For 11 crystals of three elements, the static permittivity and band gap were calculated with PBE using VASP, and the results are given in the following table.

```
crystal                    static relative permittivity  band gap (eV)
CsK3Cl4 (Pm-3m)                                    7.76           4.60
Cs3BrCl2 (Immm)                                    6.48           4.45
BaReH9 (P6_3/mmc)                                 12.26           3.85
MgSiN2 (I-42d)                                     9.01           3.47
RbCdF3 (cubic perovskite)                         15.60           3.13
Li4SeS (P4/mmm)                                    8.05           2.97
Ca2SnO4 (Pbam)                                    13.17           2.71
KInS2 (R-3m)                                      13.88           1.83
K4SnS4 (P-43m)                                    10.34           1.81
Y2MgSe4 (P-6m2)                                   13.93           1.60
ScTlS2 (P6_3/mmc)                                 30.47           0.95
```

On the whole, where the static permittivity was higher, the band gap was smaller. This tendency did not hold for RbCdF3 and K4SnS4. Although RbCdF3 had the higher static permittivity (15.60 against 10.34), its band gap of 3.13 eV was larger than the 1.81 eV of K4SnS4.

Band gaps calculated with PBE are usually smaller than measured ones.